## Calculated effective electron mass, effective hole mass and band gap, crystals that contain bromine

Calculations with SCAN in GPAW gave the effective electron mass, effective hole mass and band gap of 11 crystals that contain bromine, which are listed in the table.

```
crystal            structure  electron mass (mₑ)  hole mass (mₑ)  band gap (eV)
CsGeBr3     cubic perovskite               0.117             0.1            0.7
CsSnBr3     cubic perovskite               0.127             0.1            0.7
KSr2AsBr2              P-6m2               0.280             0.9            0.9
Cs2AgBiBr6             Fm-3m               0.286             0.4            1.4
KPbBr3      cubic perovskite               0.210             0.2            1.8
CsPbBr3     cubic perovskite               0.214             0.2            1.9
Cs2LiBiBr6             Fm-3m               0.508             1.5            3.1
Cs2NaBiBr6             Fm-3m               0.448             1.9            3.3
CsTlBr2                P-3m1               0.416             1.6            3.4
NaBr               rock salt               0.328             1.0            5.0
KBr                rock salt               0.386             1.4            5.1
```

In most pairs of crystals, the one with the larger effective hole mass also had the larger effective electron mass. KSr2AsBr2 and Cs2AgBiBr6 did not fit this. The effective hole mass of KSr2AsBr2 was larger (0.9 mₑ against 0.4 mₑ), but its effective electron mass, 0.280 mₑ, was smaller than the 0.286 mₑ of Cs2AgBiBr6.